The table below lists the work function and density of states near the Fermi level of 17 films with (100) faces, all calculated with vdW-DF-cx in SIESTA. The crystal structures were relaxed beforehand with PBEsol, not with the method used for these values.

```json
[
  {"crystal": "BiAs(100)", "crystal structure": "C2/m", "film": "7.2 Å", "work function (eV)": 4.29, "DOS within 0.2 eV of the Fermi level (states/eV per atom)": 0.212},
  {"crystal": "PtSi(100)", "crystal structure": "Pnma", "film": "11.2 Å", "work function (eV)": 5.02, "DOS within 0.2 eV of the Fermi level (states/eV per atom)": 0.273},
  {"crystal": "Al2Ni(100)", "crystal structure": "Immm", "film": "7.8 Å", "work function (eV)": 4.39, "DOS within 0.2 eV of the Fermi level (states/eV per atom)": 0.323},
  {"crystal": "BaSrSi4(100)", "crystal structure": "I-4m2", "film": "9.0 Å", "work function (eV)": 2.56, "DOS within 0.2 eV of the Fermi level (states/eV per atom)": 0.360},
  {"crystal": "W2SO3(100)", "crystal structure": "–", "film": "10 Å, S at the surface", "work function (eV)": 4.64, "DOS within 0.2 eV of the Fermi level (states/eV per atom)": 0.370},
  {"crystal": "CaGa(100)", "crystal structure": "Cmcm", "film": "5.9 Å", "work function (eV)": 2.15, "DOS within 0.2 eV of the Fermi level (states/eV per atom)": 0.400},
  {"crystal": "HfTiSi2(100)", "crystal structure": "Pmn2_1", "film": "9.2 Å", "work function (eV)": 3.55, "DOS within 0.2 eV of the Fermi level (states/eV per atom)": 0.468},
  {"crystal": "Ti4CN(100)", "crystal structure": "I-4m2", "film": "8.3 Å", "work function (eV)": 3.11, "DOS within 0.2 eV of the Fermi level (states/eV per atom)": 0.542},
  {"crystal": "LaAl3Au(100)", "crystal structure": "I4mm", "film": "6.5 Å", "work function (eV)": 3.66, "DOS within 0.2 eV of the Fermi level (states/eV per atom)": 0.595},
  {"crystal": "TiTaSi4(100)", "crystal structure": "Amm2", "film": "5.3 Å", "work function (eV)": 4.45, "DOS within 0.2 eV of the Fermi level (states/eV per atom)": 0.617},
  {"crystal": "Hf2Si(100)", "crystal structure": "–", "film": "10 Å, Hf at the surface", "work function (eV)": 2.65, "DOS within 0.2 eV of the Fermi level (states/eV per atom)": 0.666},
  {"crystal": "BaSi(100)", "crystal structure": "–", "film": "7 Å, Ba at the surface", "work function (eV)": 2.00, "DOS within 0.2 eV of the Fermi level (states/eV per atom)": 0.756},
  {"crystal": "PdF2(100)", "crystal structure": "P4_2/mnm", "film": "7.2 Å", "work function (eV)": 6.62, "DOS within 0.2 eV of the Fermi level (states/eV per atom)": 0.788},
  {"crystal": "CoCu(100)", "crystal structure": "C2/m", "film": "4.0 Å", "work function (eV)": 4.82, "DOS within 0.2 eV of the Fermi level (states/eV per atom)": 0.906},
  {"crystal": "Hf4Nb2Si3(100)", "crystal structure": "–", "film": "10 Å, Nb at the surface", "work function (eV)": 3.37, "DOS within 0.2 eV of the Fermi level (states/eV per atom)": 0.944},
  {"crystal": "VPt3(100)", "crystal structure": "I4/mmm", "film": "3.8 Å", "work function (eV)": 5.33, "DOS within 0.2 eV of the Fermi level (states/eV per atom)": 1.159},
  {"crystal": "Fe2TeSe(100)", "crystal structure": "Pmmn", "film": "7.8 Å", "work function (eV)": 4.40, "DOS within 0.2 eV of the Fermi level (states/eV per atom)": 1.230}
]
```

Of all the entries, BiAs(100) has the lowest density of states near the Fermi level (0.212 states/eV per atom), while Fe2TeSe(100) has the highest (1.230 states/eV per atom). Sorting by work function doesn't put the density of states near the Fermi level values in any recognisable order for this table. Compare TiTaSi4(100) and Fe2TeSe(100). Their work function is almost equal, 4.45 eV and 4.40 eV, while the density of states near the Fermi level is 0.617 states/eV per atom for TiTaSi4(100) and 1.230 states/eV per atom for Fe2TeSe(100).